Point defects in crystals that contain germanium: maximum shift of a host atom and outward shift of the neighbours

The table below lists the maximum shift of a host atom and outward shift of the neighbours of 7 point defects in crystals that contain germanium, all calculated with Tersoff in LAMMPS.

```
crystal,crystal structure,defect,max. shift of a host atom (Å),mean outward shift of neighbours (Å)
Si9Ge,R3m,"Ge-on-Si antisite (site 7 of 9), cell of 40 atoms",0.038,0.032
Si5Ge3,R3m,"Si-on-Ge antisite (site 1 of 3), cell of 32 atoms",0.037,-0.030
SiGe13,R3m,"Ge vacancy (site 2 of 13), cell of 41 atoms",0.129,0.121
SiGe5,P6_3mc,"Ge vacancy (site 2 of 5), cell of 35 atoms",0.172,0.126
Si2Ge,Pm,"Si vacancy (site 6 of 8), cell of 23 atoms",0.747,0.386
Si11Ge,P3m1,"Si vacancy (site 1 of 11), cell of 47 atoms",0.734,0.621
Si3Ge,Cmcm,"Si-on-Ge antisite, cell of 32 atoms",0.036,-0.034
```

A larger outward shift of the neighbours mostly comes with a larger maximum shift of a host atom in this table, though not in every case. Counterexample: the Si vacancy in Si11Ge, outward shift of the neighbours 0.621 Å, maximum shift of a host atom 0.734 Å, against the Si vacancy in Si2Ge, outward shift of the neighbours 0.386 Å, maximum shift of a host atom 0.747 Å. The outward shift of the neighbours is larger for the Si vacancy in Si11Ge, the maximum shift of a host atom smaller.